Here the ionisation energy and minimum direct gap of 10 films with (11-20) faces are shown. Each value was calculated in SIESTA, with PBEsol as the method.

| crystal | crystal structure | film | ionisation energy (eV) | minimum direct gap (eV) |
|---|---|---|---|---|
| MgCd2S3(11-20) | P3m1 | 4.1 Å | 6.27 | 2.78 |
| SiGeSn2(11-20) | R3m | 6.4 Å, H-capped | 4.68 | 1.33 |
| Pb2SeS(11-20) | R-3m | 8.5 Å | 4.56 | 1.22 |
| InAlSb2(11-20) | R3m | 11.1 Å | 4.61 | 0.78 |
| MgZn3O4(11-20) | P3m1 | 8.1 Å | 5.65 | 1.87 |
| Cs2PtC2(11-20) | P-3m1 | 11.2 Å | 1.75 | 1.17 |
| TlSbPBr(11-20) | R3m | 6.0 Å | 4.46 | 0.82 |
| CaCu2S2(11-20) | P-3m1 | 15.4 Å | 3.88 | 1.48 |
| Zn4Se3S(11-20) | R3m | 3.9 Å | 5.85 | 3.07 |
| Ga2InSb3(11-20) | P3m1 | 4.4 Å | 4.75 | 1.39 |

The ionisation energy ranges from 1.75 eV for Cs2PtC2(11-20) to 6.27 eV for MgCd2S3(11-20). A larger minimum direct gap mostly goes with a higher ionisation energy in this table, but not in every case. An exception to this tendency is formed by CaCu2S2(11-20) and InAlSb2(11-20). The minimum direct gap of CaCu2S2(11-20) is larger (1.48 eV against 0.78 eV), yet its ionisation energy (3.88 eV) is lower than that of InAlSb2(11-20) (4.61 eV).